Calculations with PET-OMat-S in UPET 0.3.1 gave the density and mean nearest-neighbour distance for 11 crystals of three elements, which are tabulated below. Unlike the other columns, the mean atomic mass was derived from the formula rather than calculated.

| crystal | structure | density (g/cm³) | mean nearest-neighbour distance (Å) | mean atomic mass (u) |
|---|---|---|---|---|
| KCO2 | Pbam | 2.3 | 1.67 | 20.8 |
| K3ErI6 | Fm-3m | 3.4 | 3.33 | 104.6 |
| SiGe2Sn | I2_12_12_1 | 4.7 | 2.51 | 73.0 |
| Mn2ZnO4 | I4_1/amd | 5.0 | 1.97 | 34.2 |
| Ga3SbAs2 | I-4m2 | 5.2 | 2.54 | 80.1 |
| Cu2SnTe3 | Cc | 5.9 | 2.63 | 104.8 |
| Cu3AuBr4 | I4/mmm | 7.0 | 2.66 | 88.4 |
| Ti6Ga16Ni7 | Fm-3m | 7.2 | 2.49 | 62.5 |
| Zn4Fe3Cu | Im-3m | 8.1 | 2.55 | 61.6 |
| HfTiW4 | F-43m | 14.8 | 2.82 | 160.3 |
| Ta3NbW4 | Pmmm | 16.6 | 2.79 | 171.4 |

The extremes of the mean nearest-neighbour distance were 3.33 Å for K3ErI6 and 1.67 Å for KCO2. Crystals with a higher mean atomic mass mostly showed a larger mean nearest-neighbour distance as well. Against this tendency, the mean atomic mass of SiGe2Sn (73.0 u) exceeded that of Zn4Fe3Cu (61.6 u), while the mean nearest-neighbour distance of SiGe2Sn, at 2.51 Å, was smaller than that of Zn4Fe3Cu, at 2.55 Å. The trend was likewise not followed by Ta3NbW4 relative to K3ErI6. The mean atomic mass was 171.4 u for Ta3NbW4 and 104.6 u for K3ErI6, while the mean nearest-neighbour distance was 2.79 Å for Ta3NbW4 and 3.33 Å for K3ErI6, so a higher mean atomic mass was paired with a mean nearest-neighbour distance that was smaller.